# Calculated density of states near the Fermi level, formation energy and volume per atom of crystals that contain vanadium

Calculations with PBEsol in VASP 6.6.1 were made for 11 crystals that contain vanadium, and the density of states near the Fermi level, formation energy and volume per atom obtained from them are listed below.

```
crystal    structure  DOS within 0.2 eV of the Fermi level (states/eV per atom)  formation energy (eV/atom)  volume per atom (Å³)
V7Co          I4/mmm                                                        0.9                       -0.10                  12.4
CsVCuN2        P-4m2                                                        0.5                       -0.33                  16.7
V3Sb2Se3       P-62m                                                        0.8                       -0.19                  19.5
V3Ru            Cmcm                                                        0.6                       -0.30                  12.9
HfNb2VN4        P2/m                                                        0.5                       -1.38                  10.3
V2CoPtSi4         Pm                                                        0.5                       -0.48                  13.1
VPd2Pt2Ge       Pmmm                                                        0.8                       -0.22                  15.8
Sr2VGaO6      P4/mmm                                                        0.1                       -2.63                  11.4
Zr2HfVN4        C2/m                                                        0.4                       -1.74                  11.0
Nb3V2N5       I4/mmm                                                        0.7                       -1.17                   9.8
VGa2          P6_422                                                        0.9                       -0.07                  14.6
```

In most cases, a crystal with a higher formation energy than another also had a higher density of states near the Fermi level. One exception was CsVCuN2: its formation energy was higher than that of Nb3V2N5 (-0.33 eV/atom against -1.17 eV/atom), yet its density of states near the Fermi level, 0.5 states/eV per atom, was lower than the 0.7 states/eV per atom of Nb3V2N5.